### Calculated electron affinity and minimum direct gap for films with (10-11) faces

All values in this table were calculated with PBEsol, using GPAW 26.7.0. It covers the electron affinity and minimum direct gap of 13 films with (10-11) faces.

```
crystal	crystal structure	film	electron affinity (eV)	minimum direct gap (eV)
Al2O3(10-11)	R-3c	5.9 Å	3.230	5.00
TiO2(10-11)	P6_222	7.8 Å	4.482	3.57
Y2TeO6(10-11)	R-3	14.7 Å	3.132	2.93
Ga2Se3(10-11)	R-3c	8.0 Å	5.021	1.00
BaCd2Sb2(10-11)	P-3m1	7.3 Å	3.191	0.85
CaCd2Sb2(10-11)	P-3m1	7.1 Å	3.761	0.81
Si(10-11)	R-3	10.4 Å, H-capped	3.934	0.80
Sn(10-11)	P6_3/mmc	8.8 Å, H-capped	3.958	0.67
Ge(10-11)	P6_3/mmc	10.7 Å, H-capped	3.747	0.61
Na3Sb(10-11)	P6_3/mmc	8.3 Å	2.451	0.33
Ge2Sn(10-11)	P-3m1	6.9 Å, H-capped	4.223	0.33
Ti2O3(10-11)	R-3c	4.2 Å	3.396	0.28
B6As(10-11)	R-3m	9.7 Å	5.290	0.27
```

- The upper end of the electron affinity range was 5.290 eV, for B6As(10-11). The lower end was 2.451 eV, for Na3Sb(10-11).
- The data showed no consistent trend between the minimum direct gap and the electron affinity.
- The 3 crystals that contain antimony had a mean electron affinity of 3.134 eV, the others one of 4.041 eV.